### Calculated work function and density of states near the Fermi level for films that contain titanium

The table below lists the work function and density of states near the Fermi level of 13 films that contain titanium. All values were calculated with PBEsol in GPAW.

```
crystal,crystal structure,film,work function (eV),DOS within 0.2 eV of the Fermi level (states/eV per atom)
TiZnTe4(100),P2/m,5.9 Å,5.19,0.36
TiW4(100),C2/m,19.2 Å,4.51,0.74
TiMnSi2(100),Pmn2_1,7.5 Å,4.49,0.76
Ti5Al2Ge8(010),–,"11 Å, Al at the surface",4.47,0.71
TiRu2WGe2(001),–,"12 Å, W at the surface",4.25,0.82
TiTaO4(010),Cmmm,6.7 Å,4.20,0.41
HfTiSi3Ge(100),C2,6.5 Å,4.19,0.59
TiNi2W(110),P4/mmm,5.6 Å,4.18,1.17
Ti2CN(100),Pmmn,6.0 Å,3.74,0.57
TiCuSi(001),–,"9 Å, Si at the surface",3.47,0.71
ZrHf2TiN4(010),C2/m,4.7 Å,3.44,0.62
Ti4AlSi3(100),–,"13 Å, Al at the surface",3.39,0.55
ZrTi4N5(001),Immm,15.2 Å,3.08,0.45
```

The work function does not follow the density of states near the Fermi level in any clear way across the crystals listed. The highest density of states near the Fermi level in the table belongs to TiNi2W(110) (1.17 states/eV per atom). The lowest density of states near the Fermi level belongs to TiZnTe4(100) (0.36 states/eV per atom).